Crystals with the antifluorite structure: minimum optical phonon frequency, lattice parameter a and maximum zone-centre phonon frequency without LO shift

The table lists the minimum optical phonon frequency, lattice parameter a and maximum zone-centre phonon frequency without LO shift of 13 crystals with the antifluorite structure, calculated with MACE-MPA-0 in MACE 0.3.16. The mean atomic mass column is obtained from the formula, not from the calculations.

\begin{tabular}{lrrrr}
\hline
crystal & min. optical phonon at Γ (cm⁻¹) & mean atomic mass (u) & a (Å) & max. phonon at Γ, no LO shift (cm⁻¹) \\
\hline
Be2C & 567.9 & 10 & 4.27 & 598.6 \\
Li2O & 347.7 & 10 & 4.66 & 445.2 \\
Mg2C & 299.1 & 20 & 5.46 & 304.2 \\
Li2Te & 251.2 & 47 & 6.52 & 294.3 \\
Al2Rh & 227.9 & 52 & 5.87 & 297.6 \\
Al2Ir & 221.3 & 82 & 5.89 & 312.1 \\
Mg2Si & 215.2 & 26 & 6.34 & 237.6 \\
Ti2Co & 200.8 & 52 & 5.75 & 243.4 \\
Mg2Sn & 190.2 & 56 & 6.77 & 199.2 \\
Pd2Si & 174.4 & 80 & 5.73 & 293.0 \\
Mg2Bi & 88.2 & 86 & 7.15 & 151.6 \\
Hg2Sn & 51.3 & 173 & 7.09 & 59.1 \\
Cu2O & -237.2 & 48 & 5.18 & 115.7 \\
\hline
\end{tabular}

The maximum zone-centre phonon frequency without LO shift and the minimum optical phonon frequency tend to rise together. Compare Al2Ir with Li2Te: the maximum zone-centre phonon frequency without LO shift is 312.1 cm⁻¹ and 294.3 cm⁻¹ respectively, so Al2Ir has the higher maximum zone-centre phonon frequency without LO shift, yet its minimum optical phonon frequency is lower (221.3 cm⁻¹ against 251.2 cm⁻¹). The highest maximum zone-centre phonon frequency without LO shift belongs to Be2C (598.6 cm⁻¹) and the lowest to Hg2Sn (59.1 cm⁻¹). In the table of phonon frequencies, a negative entry denotes an imaginary frequency, and this indicates that the structure is not stable in this form.